Computed ionisation energy, electron affinity and band gap across films with (110) faces that contain nitrogen

The values below are ionisation energy, electron affinity and band gap of 6 films with (110) faces that contain nitrogen, computed with HSE06@PBE as implemented in GPAW 26.7.0. Before these calculations, all structures had been relaxed with r2SCAN.

| crystal | crystal structure | film | ionisation energy (eV) | electron affinity (eV) | band gap (eV) |
|---|---|---|---|---|---|
| BN(110) | zinc blende | 15.3 Å | 7.6 | 3.58 | 4.00 |
| NaNO2(110) | Imm2 | 6.1 Å | 7.1 | 2.35 | 4.71 |
| Li4HN(110) | I4_1/a | 3.4 Å | 3.6 | 1.34 | 2.28 |
| Si2N2O(110) | Cmc2_1 | 18.9 Å | 7.7 | 2.38 | 5.29 |
| AlN(110) | zinc blende | 15.5 Å | 6.6 | 2.50 | 4.08 |
| NbN(110) | I4_1md | 17.5 Å | 3.0 | 2.24 | 0.77 |

Where the electron affinity is larger, the ionisation energy is usually higher too. BN(110) has a larger electron affinity than Si2N2O(110) (3.58 eV against 2.38 eV), yet its ionisation energy is lower: 7.6 eV against 7.7 eV. The electron affinity ranges from 1.34 eV for Li4HN(110) to 3.58 eV for BN(110).